Calculated values only: mean nearest-neighbour distance and surface energy of 11 films that contain bismuth, obtained with GPAW at the LDA level.

| crystal | crystal structure | film | mean nearest-neighbour distance (Å) | surface energy (J/m²) |
|---|---|---|---|---|
| LuPtBi(110) | half-Heusler | 6.9 Å | 2.761 | 1.318 |
| ZnGaNiBi(11-20) | P3m1 | 4.1 Å | 2.371 | 0.883 |
| CuBiSeO(100) | P4/nmm | 7.7 Å | 2.248 | 0.628 |
| TlBiTeSe(11-20) | R3m | 6.5 Å | 2.809 | 0.561 |
| Bi3SbTe5Se(010) | Cm | 8.6 Å | 2.817 | 0.504 |
| Bi3SbTe4S2(010) | Cm | 8.4 Å | 2.707 | 0.501 |
| NaBiF4(11-20) | R-3m | 4.0 Å | 2.170 | 0.336 |
| BiSeI(010) | Pnma | 4.2 Å | 2.721 | 0.329 |
| Li2Bi2Se3S(100) | Imm2 | 11.2 Å | 2.630 | 0.305 |
| Na3Bi(0001) | P6_3/mmc | 19.2 Å | 3.086 | 0.299 |
| Bi2Se3(100) | Pnma | 11.6 Å | 2.754 | 0.228 |

Here the mean nearest-neighbour distance gives no useful hint about the surface energy.